**Crystals that contain antimony: elastic constant C33, elastic constant C44 and mean nearest-neighbour distance**

Below you'll find elastic constant C33, elastic constant C44 and mean nearest-neighbour distance of 17 crystals that contain antimony, as calculated with PBEsol in VASP.

```
crystal              C33 (GPa)  C44 (GPa)  mean nearest-neighbour distance (Å)
BSbO4 (I4_1/amd)         588.2        136                               1.5790
TlSbO3 (R-3)              14.0         11                               2.1155
B3BiSbAs (P3m1)          248.4         75                               2.1759
ZnAlSbS (R3m)            116.5         26                               2.4181
Ga2SbP (I-42d)           102.4         52                               2.4367
Ga4Sb2AsP (I-42m)         97.2         46                               2.4662
Al2Ga3SbAs4 (R3m)        132.3         34                               2.4697
Ga3In2SbAs4 (I-4m2)       86.8         36                               2.5418
NiCuSb2 (P-3m1)          174.8         49                               2.5640
GaInSbP (P4mm)            76.5         10                               2.5923
Al4Bi2SbAs (P-4m2)        76.1         34                               2.6297
Li3Sb (P6_3/mmc)          76.4         16                               2.6808
AlIn3Sb4 (P-4m2)          62.9         29                               2.7688
YbMg2Sb2 (P-3m1)          72.7         33                               2.9099
AlIn2Sb3 (P-3m1)          67.0         33                               2.9253
BaLiSb (P-6m2)            64.2         17                               3.0394
SrCa2Sb2 (P-3m1)          33.6         26                               3.1633
```

The highest elastic constant C44 in the table belongs to BSbO4 at 136 GPa, and the lowest to GaInSbP at 10 GPa. By and large, the elastic constant C44 is higher for crystals whose elastic constant C33 is higher. Compare GaInSbP with AlIn3Sb4: GaInSbP has the higher elastic constant C33, 76.5 GPa against 62.9 GPa, while its elastic constant C44 of 10 GPa is lower than the 29 GPa of AlIn3Sb4.